### Calculated minimum direct gap and effective hole mass of crystals of space group Pm that contain oxygen

For 6 crystals of space group Pm that contain oxygen, the minimum direct gap and effective hole mass were calculated with r2SCAN using VASP, and the results are given below. Prior to these calculations, all structures were relaxed with PBEsol. Whether each of these crystals can actually be made is not established by such calculations, and some are known only on paper.

```
crystal    minimum direct gap (eV)  hole mass (mₑ)
NbVO5                          1.7           2.006
HfSi2SnO8                      3.0           1.704
Rb2TaNbO6                      2.9           1.661
CdGeH2O4                       2.1           1.553
Si2GeSnO8                      3.0           1.414
KInH2O2                        0.4           0.061
```

From these values, no systematic dependence of the effective hole mass on the minimum direct gap can be identified. The largest effective hole mass in the table is found for NbVO5 (2.006 mₑ), the smallest for KInH2O2 (0.061 mₑ).